The table gives formation energy, volume per atom and maximum zone-centre phonon frequency without LO shift for 9 crystals that contain gold, calculated with SevenNet-l3i5 in SevenNet. Unlike the other columns, mean atomic mass is taken from the formula, not calculated.

```
crystal            formation energy (eV/atom)  volume per atom (Å³)  mean atomic mass (u)  max. phonon at Γ, no LO shift (cm⁻¹)
AlAuO3 (C2/c)                          -1.302                11.877                 54.39                                   652
Ca2Au3Sb3O8 (R32)                      -1.002                15.170                 72.77                                   380
LaAuPb (P6_3mc)                        -0.717                27.798                181.03                                   110
AuSbO2 (P4mm)                          -0.441                14.875                 87.68                                   465
Cd2AuPtGe2 (R-3m)                      -0.230                21.899                127.02                                   137
In4Au (I4/mmm)                         -0.072                25.405                131.25                                    92
CuAuSnBi (P3m1)                        -0.056                22.831                147.05                                   151
AgAuO2 (R-3m)                           0.007                15.544                 84.21                                   487
Cu9AuSn2 (P3m1)                         0.223                14.946                 83.86                                   267
```

LaAuPb has the largest volume per atom in the table, 27.798 Å³. The smallest belongs to AlAuO3, with 11.877 Å³. As a rule, though not in every case, the crystals with a larger volume per atom also have a higher mean atomic mass. The tendency fails for Ca2Au3Sb3O8 and AuSbO2: volume per atom 15.170 Å³ against 14.875 Å³, mean atomic mass 72.77 u against 87.68 u. The crystal with the larger volume per atom, Ca2Au3Sb3O8, has the lower mean atomic mass. The 4 crystals that contain oxygen have a mean volume per atom of 14.367 Å³, the others one of 22.576 Å³. Whether every crystal here can actually be made is not shown by calculations of this kind. Some exist only on paper.